Band gaps calculated for crystals that contain oxygen

Using SIESTA with RPBE, we computed the band gaps of 13 crystals that contain oxygen, and the table reports the results. The calculations start from structures that had been relaxed with PBE. The mean atomic mass needs no calculation, since it follows from the chemical formula alone. It is known that RPBE usually gives band gaps smaller than those measured. These results do not indicate whether the crystals can all be made. Some of them have so far existed only on paper.

```
crystal,mean atomic mass (u),band gap (eV)
LaFeSO2 (P4/mmm),51.76,0.000
TaO2 (rutile),70.98,0.000
Ti2O3 (R-3c),28.75,0.000
LaYTi2O6 (P4/mmm),41.95,0.000
SnO2 (rutile),50.24,0.532
MgZn4O5 (I-4m2),36.58,1.360
BaTiO3 (cubic perovskite),46.64,1.713
HfTi3O8 (C2/m),37.51,1.927
MgTi2O5 (Cmcm),25.00,2.818
LaGaO3 (R-3c),51.33,3.439
HfO2 (P2_1/c),70.16,4.044
HfO2 (I4_1/amd),70.16,4.473
LiGeBO4 (I-4),22.05,4.623
```

The data give no clear sign that the mean atomic mass depends on the band gap. The 3 crystals that contain hafnium have a mean band gap of 3.481 eV, the others one of 1.449 eV.